The table holds calculated elastic constant C12 and volume per atom. It covers 8 crystals that contain lithium. The method is PBEsol, and the program is the unnamed code.

| crystal | C12 (GPa) | volume per atom (Å³) |
|---|---|---|
| Li2TaNbO6 (R-3) | 50.55 | 10.56 |
| LiGa3As2Se2 (P-4m2) | 17.34 | 22.79 |
| LiRhO2 (R-3m) | 121.41 | 9.31 |
| LiNbCl3 (P6_3/mmc) | 36.40 | 27.37 |
| LiNbF3 (P6_3/mmc) | 44.38 | 17.38 |
| Li2NbSbO6 (P4/m) | 122.17 | 11.21 |
| Li7BiO6 (R3) | 49.75 | 9.82 |
| Li4TaNbVBiO12 (R3) | 59.33 | 10.41 |

The elastic constant C12 ranges from 17.34 GPa for LiGa3As2Se2 to 122.17 GPa for Li2NbSbO6. Crystals with a larger volume per atom mostly have a lower elastic constant C12. Compare Li2NbSbO6 with Li7BiO6. The volume per atom of Li2NbSbO6, 11.21 Å³, is larger than the 9.82 Å³ of Li7BiO6. The elastic constant C12 of Li2NbSbO6, 122.17 GPa, is higher than the 49.75 GPa of Li7BiO6. This goes against the tendency. For the 5 crystals that contain oxygen, the elastic constant C12 averages 80.64 GPa. For all others it averages 32.71 GPa.